**Computed densities of states near the Fermi level across crystals that contain oxygen**

Below are the densities of states near the Fermi level for 8 crystals that contain oxygen, calculated with LDA as implemented in SIESTA. Before these calculations, all structures had been relaxed with PBE. The mean atomic mass does not depend on the calculations at all, as it is fixed by the formula.

| crystal | structure | DOS within 0.2 eV of the Fermi level (states/eV per atom) | mean atomic mass (u) |
|---|---|---|---|
| TaWO4 | Cmmm | 0.507 | 71 |
| Nb2CO | P-6m2 | 0.132 | 53 |
| TiWO4 | Cmmm | 0.614 | 49 |
| NbMoO4 | Cmmm | 0.574 | 42 |
| CuGeO2 | Cmc2_1 | 0.318 | 42 |
| NbO2 | rutile | 0.518 | 42 |
| ZrNbO4 | P-4m2 | 0.632 | 41 |
| Fe2O3 | R-3c | 0.899 | 32 |

On the whole, a higher mean atomic mass goes along with a lower density of states near the Fermi level in this set. This does not hold for TiWO4 and CuGeO2: the mean atomic mass of TiWO4 is higher (49 u compared with 42 u), but its density of states near the Fermi level is higher, 0.614 states/eV per atom against 0.318 states/eV per atom. The density of states near the Fermi level is highest for Fe2O3, at 0.899 states/eV per atom, and lowest for Nb2CO, at 0.132 states/eV per atom.